The table lists the maximum shift of a host atom and outward shift of the neighbours of 9 tellurium vacancies. All values were calculated with PBEsol in VASP.

<table>
<tr><th>crystal</th><th>crystal structure</th><th>defect</th><th>max. shift of a host atom (Å)</th><th>mean outward shift of neighbours (Å)</th></tr>
<tr><td>TeO2</td><td>P4_12_12</td><td>Te vacancy, cell of 23 atoms</td><td>0.99</td><td>0.3</td></tr>
<tr><td>Zn4CdTe4Se</td><td>R3m</td><td>Te vacancy (site 2 of 4), cell of 29 atoms</td><td>0.71</td><td>-0.4</td></tr>
<tr><td>Be4TeO7</td><td>F-43m</td><td>Te vacancy, cell of 47 atoms</td><td>0.29</td><td>0.2</td></tr>
<tr><td>GeSnTe2</td><td>P4/mmm</td><td>Te vacancy (next to 2 Ge and 4 Sn), cell of 31 atoms</td><td>0.27</td><td>-0.2</td></tr>
<tr><td>PdTe2</td><td>Pa-3</td><td>Te vacancy, cell of 23 atoms</td><td>0.22</td><td>0.0</td></tr>
<tr><td>Y2TeO2</td><td>I4/mmm</td><td>Te vacancy, cell of 24 atoms</td><td>0.21</td><td>0.0</td></tr>
<tr><td>Y2TeSe</td><td>R-3m</td><td>Te vacancy, cell of 27 atoms</td><td>0.10</td><td>-0.1</td></tr>
<tr><td>GaTe</td><td>rock salt</td><td>Te vacancy, cell of 31 atoms</td><td>0.09</td><td>0.1</td></tr>
<tr><td>LaCeSb2Te2</td><td>P4mm</td><td>Te vacancy (next to 4 Ce and 1 La), cell of 23 atoms</td><td>0.09</td><td>0.1</td></tr>
</table>

The outward shift of the neighbours does not follow the maximum shift of a host atom in any clear way in this table.